### Point defects in crystals that contain bismuth: outward shift of the neighbours and maximum shift of a host atom

For 8 point defects in crystals that contain bismuth, we calculated the outward shift of the neighbours and maximum shift of a host atom. The calculations used r2SCAN+rVV10 and were carried out in VASP.

```
crystal     crystal structure                                                defect  mean outward shift of neighbours (Å)  max. shift of a host atom (Å)
GeBi2Te4                  R3m                          Ge vacancy, cell of 27 atoms                                 -0.01                            0.3
BiTeCl                 P6_3mc                   Te-on-Bi antisite, cell of 24 atoms                                  0.12                            0.2
GeBiSb3Te7               P3m1            Sb vacancy (site 2 of 3), cell of 35 atoms                                  0.01                            0.2
GeBi3SbTe7               P3m1            Te vacancy (site 3 of 7), cell of 35 atoms                                 -0.16                            0.3
GeBiSbTe4                 R3m  Te vacancy (next to 3 Ge and 3 Sb), cell of 27 atoms                                 -0.07                            0.2
GeBi2Se4                  R3m            Bi vacancy (site 2 of 2), cell of 27 atoms                                  0.06                            0.5
Ge2Bi2Te5               P-3m1           Te vacancy (next to 6 Ge), cell of 35 atoms                                 -0.05                            0.2
ScGeBi3Te7               P3m1            Bi vacancy (site 2 of 3), cell of 35 atoms                                  0.00                            0.2
```

In this table, the outward shift of the neighbours and the maximum shift of a host atom show no clear relation. On average, the outward shift of the neighbours is -0.07 Å for the 3 crystals that contain antimony. For the rest, it is 0.02 Å.